# Computed values of electron affinity, minimum direct gap and ionisation energy in films that contain silicon

The workflow computed electron affinity, minimum direct gap and ionisation energy for 11 films that contain silicon. It used optB88-vdW as the method and SIESTA 5.4.2 as the program. The results are collected in the following table. Before these calculations, the structures had been relaxed with PBEsol.

```
crystal	crystal structure	film	electron affinity (eV)	minimum direct gap (eV)	ionisation energy (eV)
ZrSiC2(11-20)	R3m	9.9 Å	2.82	0.9	3.580
Mg2SiSnN4(100)	I-4	4.7 Å	3.58	1.0	4.452
Si2GeC(11-20)	P3m1	3.5 Å	4.44	0.2	4.684
TiPdSi2(010)	Pmc2_1	4.8 Å	4.52	0.2	4.721
Si2Ge2SnC(100)	Imm2	3.6 Å	3.95	0.9	4.862
ZnSiN2(11-20)	R3m	7.6 Å	4.27	1.3	5.604
Si2GeN4(010)	P2_1/m	4.4 Å	5.42	0.7	6.030
Si3N4(0001)	P6_3/m	5.8 Å	4.00	2.3	6.295
LaNbSi2O8(100)	I-4m2	3.4 Å	5.59	1.2	6.755
SiO2(110)	–	9 Å, O at the surface	4.40	3.6	7.964
SiGeO4(010)	Cmmm	6.1 Å	5.77	2.4	8.182
```

Consider the 3 crystals that contain oxygen. Their minimum direct gap averages 2.4 eV. The remaining crystals average 0.9 eV. Sorting by ionisation energy gives a rough picture of the minimum direct gap. Crystals with a higher ionisation energy mostly also have a larger minimum direct gap. TiPdSi2(010) and ZrSiC2(11-20) are an example of an exception. Although the ionisation energy of TiPdSi2(010) is higher, at 4.721 eV against 3.580 eV, its minimum direct gap is smaller, at 0.2 eV against 0.9 eV. The comparison of Si2GeN4(010) with Mg2SiSnN4(100) gives another exception. Si2GeN4(010) reaches the higher ionisation energy of the two, with 6.030 eV for Si2GeN4(010) and 4.452 eV for Mg2SiSnN4(100). For minimum direct gap, the value of Si2GeN4(010) is smaller, with 0.7 eV for Si2GeN4(010) and 1.0 eV for Mg2SiSnN4(100).